Calculated formation energy and mean nearest-neighbour distance of crystals that contain tin

We calculated the formation energy and mean nearest-neighbour distance for 13 crystals that contain tin with PET-OMAD-S in UPET 0.3.1, and the results are listed below. Unlike the other columns, the mean atomic mass is not calculated from the crystal structure but from the formula alone.

\begin{tabular}{lrrrr}
\hline
crystal & structure & formation energy (eV/atom) & mean nearest-neighbour distance (Å) & mean atomic mass (u) \\
\hline
Si4Ge5Sn2C & Cm & 0.158 & 2.270 & 60 \\
SiGeSn2 & P-4m2 & 0.088 & 2.612 & 85 \\
Si2Ge7Sn3 & Cm & 0.068 & 2.484 & 77 \\
Si6GeSn & R3m & 0.067 & 2.400 & 45 \\
LiBe2GeSn & P4/nmm & 0.056 & 2.514 & 43 \\
In2Sn & antifluorite & 0.055 & 3.078 & 116 \\
SnS & P4\_2/mmc & -0.188 & 2.657 & 75 \\
MgGe2SnN4 & Cm & -0.202 & 1.910 & 43 \\
Cd2SnTe3 & I4/mmm & -0.280 & 3.005 & 121 \\
CaSnPN & R3m & -0.389 & 2.467 & 51 \\
Sn4Se3S5 & Cm & -0.398 & 2.610 & 73 \\
Sc3Sn & Cu3Au type & -0.483 & 3.138 & 63 \\
Ti2SnC & P6\_3/mmc & -0.829 & 2.324 & 57 \\
\hline
\end{tabular}

The largest mean nearest-neighbour distance belongs to Sc3Sn (3.138 Å), and the smallest to MgGe2SnN4 (1.910 Å). Crystals with a higher mean atomic mass mostly have a larger mean nearest-neighbour distance as well. The trend is not followed by Si4Ge5Sn2C and LiBe2GeSn. The mean atomic mass of Si4Ge5Sn2C is higher (60 u, against 43 u for LiBe2GeSn), while the mean nearest-neighbour distance of Si4Ge5Sn2C, at 2.270 Å, is smaller than the 2.514 Å of LiBe2GeSn. Calculations of this kind say nothing about whether each of these crystals can be made, and some of them exist only on paper.